## Minimum direct gap and surface energy for films with (100) faces

Here we collect 10 films with (100) faces. For each one the table gives the minimum direct gap and surface energy, calculated with PBEsol using Quantum ESPRESSO 7.5.

| crystal | crystal structure | film | minimum direct gap (eV) | surface energy (J/m²) |
|---|---|---|---|---|
| YScInN3(100) | C2/m | 14.7 Å | 0.53 | 2.341 |
| TiGeO4(100) | Pmn2_1 | 8.7 Å | 2.18 | 1.590 |
| MgZn2O3(100) | C2 | 4.8 Å | 1.91 | 1.237 |
| LaInO3(100) | Pnma | 11.9 Å | 2.25 | 1.061 |
| Mg2Ge3O8(100) | C2/m | 14.6 Å | 3.50 | 0.853 |
| Al2Ga3Sb4As(100) | Imm2 | 8.6 Å | 0.48 | 0.606 |
| Ga2In3P5(100) | I-4m2 | 4.0 Å | 1.33 | 0.604 |
| TiWO4(100) | Imm2 | 8.0 Å | 0.36 | 0.600 |
| AlInO3(100) | C2/m | 18.9 Å | 2.59 | 0.495 |
| Zn5TeSeS3(100) | Imm2 | 3.9 Å | 1.78 | 0.350 |

We do not see any clear link between surface energy and minimum direct gap for these crystals. Crystals that contain oxygen (6 of them) have a mean minimum direct gap of 2.13 eV, whereas the other crystals average 1.03 eV.